The table below lists the mean nearest-neighbour distance and surface energy of 10 films that contain zinc, as calculated with MACE-MPA-0+D3(BJ) in MACE.

| crystal | crystal structure | film | mean nearest-neighbour distance (Å) | surface energy (J/m²) |
|---|---|---|---|---|
| Mg4ZnO5(110) | I4/mmm | 4.2 Å | 2.112 | 1.12 |
| ZnO(10-10) | wurtzite | 11.2 Å | 1.944 | 1.21 |
| ZnSe(110) | zinc blende | 8.0 Å | 2.417 | 0.55 |
| ZnHg4Te5(100) | I-4m2 | 4.6 Å | 2.733 | 0.26 |
| ZnAl4As4Se(11-20) | R3m | 4.0 Å | 2.413 | 0.77 |
| Mg5ZnO6(010) | Cmmm | 12.7 Å | 2.107 | 1.17 |
| Zn4CdTeSe4(010) | Imm2 | 8.2 Å | 2.472 | 0.48 |
| Mg3Zn2O5(110) | I4/mmm | 4.2 Å | 2.119 | 1.09 |
| ZnCdTe2(010) | Cm | 11.1 Å | 2.675 | 0.36 |
| ZnCdO2(010) | Cm | 8.5 Å | 2.009 | 0.99 |

The surface energy and the mean nearest-neighbour distance tend to move in opposite directions: where the surface energy is higher, the mean nearest-neighbour distance is mostly smaller. The tendency does not hold in every case. Compare Mg4ZnO5(110) and ZnCdO2(010): the former has the higher surface energy (1.12 J/m² against 0.99 J/m²), but its mean nearest-neighbour distance is larger (2.112 Å against 2.009 Å).